The table covers 7 crystals of space group R-3m. Its columns give the volume per atom, minimum direct gap and shear modulus, as calculated with PBE+D3(BJ) in SIESTA 5.4.2.

```
crystal  volume per atom (Å³)  minimum direct gap (eV)  shear modulus (GPa)
CaPbF4                   15.8                     4.94                   27
RbLaCl4                  31.1                     4.06                   10
LiAgCl2                  18.8                     3.15                   14
ZnSiN2                    8.6                     3.01                  149
MgZnO2                    9.7                     2.93                   85
InAgO2                   15.2                     0.87                   24
InCuO2                   14.2                     0.56                   30
```

Crystals with a larger volume per atom mostly have a lower shear modulus. CaPbF4 and InAgO2 are an exception. CaPbF4 has the larger volume per atom (15.8 Å³ against 15.2 Å³). Yet its shear modulus is higher, at 27 GPa against 24 GPa. The shear modulus ranges from 10 GPa for RbLaCl4 to 149 GPa for ZnSiN2.